# A table of band gaps for crystals of space group Pm-3m that contain hydrogen

Below you will find 14 crystals of space group Pm-3m that contain hydrogen. Their band gaps were calculated with HSE06@PBE, and GPAW was the program used. For the geometry, the structures were taken as relaxed earlier with PBEsol. Strictly speaking, the mean atomic mass is not a result of these calculations but a value that follows from the formula.

```
crystal  band gap (eV)  mean atomic mass (u)
NaLi3H4          4.489                   6.0
Na3LiH4          4.572                  10.0
KNa3H4           3.976                  14.0
Na4H3F           4.944                  14.2
Na4H3Cl          4.390                  16.3
Li4HCl3          5.965                  16.9
K3NaH4           3.227                  18.0
Mg3AsH3          2.785                  21.6
Na4H3I           3.871                  27.7
Mg3SbH3          2.175                  28.2
K4H3Br           4.243                  29.9
Rb3KH4           3.543                  37.4
Na4HI3           3.918                  59.2
Cs3RbH4          2.643                  61.0
```

Among these crystals, Li4HCl3 has the largest band gap (5.965 eV). The smallest value, 2.175 eV, is found for Mg3SbH3. One trend stands out: when the band gap is larger, the mean atomic mass is in most cases lower. Not every pair follows it. Compare K4H3Br and K3NaH4: the band gap of K4H3Br is 4.243 eV, that of K3NaH4 is 3.227 eV, but for the mean atomic mass we find 29.9 u for K4H3Br and 18.0 u for K3NaH4, so the mean atomic mass of K4H3Br is higher.